Calculations with r2SCAN in VASP gave the mean nearest-neighbour distance and formation energy of 16 crystals of three elements, which are collected in the table.

```
crystal    structure  mean nearest-neighbour distance (Å)  formation energy (eV/atom)
Hf3WO8          C222                                 2.04                       -3.25
YH2Cl         P6/mmm                                 2.32                       -1.28
BaMg2P2        P-3m1                                 2.75                       -1.11
Al4AsN3        P-43m                                 2.01                       -1.01
LuInN2        P4/mmm                                 2.36                       -0.99
ZrTa2C3         C2/c                                 2.24                       -0.87
Zr6GaTe2       P-62m                                 2.87                       -0.70
TaPt7Si8          Pm                                 2.44                       -0.63
TaNb5C6        P-62m                                 2.24                       -0.60
K2As4S7         C2/c                                 2.39                       -0.54
Co4NiSi10       R-3m                                 2.29                       -0.42
In7As6P          R3m                                 2.62                       -0.38
Ga4SbAs3        P3m1                                 2.48                       -0.36
Sn3Te2Se      I4/mmm                                 3.07                       -0.29
V6Bi3Sb          R3m                                 2.68                        0.05
PdCN2       P6_3/mmc                                 1.48                        0.37
```

The highest formation energy in the table is that of PdCN2, at 0.37 eV/atom, and the lowest is that of Hf3WO8, at -3.25 eV/atom. In this table the mean nearest-neighbour distance and the formation energy show no clear relation.